**Table of minimum optical phonon frequency and lattice parameter b for crystals of space group Pm that contain germanium**

This table gives the minimum optical phonon frequency and lattice parameter b of 16 crystals of space group Pm that contain germanium, as obtained from PET-OMat-S calculations carried out in UPET.

| crystal | min. optical phonon at Γ (cm⁻¹) | b (Å) |
|---|---|---|
| Pt8Si7Ge | -34 | 3.649 |
| NiPd3Si2Ge2 | 92 | 3.460 |
| Hf3Ge3N8 | -98 | 3.291 |
| Pd8Si3Ge | 60 | 3.789 |
| GeSn5N8 | -155 | 3.401 |
| Si4GePbN8 | 59 | 3.044 |
| CoPd3Si2Ge2 | 93 | 3.425 |
| PdPt3SiGe3 | 32 | 3.680 |
| Ti4GeSn2C | 26 | 3.145 |
| HfV3Si3Ge | 126 | 3.746 |
| HfNi3Si3Ge | 69 | 3.802 |
| Ni8Si7Ge | 99 | 3.261 |
| HfTi7Si7Ge | 103 | 3.667 |
| Pd8Si7Ge | 65 | 3.472 |
| GaGeSnSb3Te8 | 16 | 4.241 |
| Ge2TeS | 66 | 3.989 |

In this table, the minimum optical phonon frequency and the lattice parameter b show no clear relation to each other. The series Ni8Si7Ge 99 cm⁻¹, Pd8Si7Ge 65 cm⁻¹, Pt8Si7Ge -34 cm⁻¹ differs in a single element, taken from successive rows of one group, and the minimum optical phonon frequency drops steadily along it. A negative frequency in this table is to be read as an imaginary one. This indicates that the structure, as given, is not a stable form.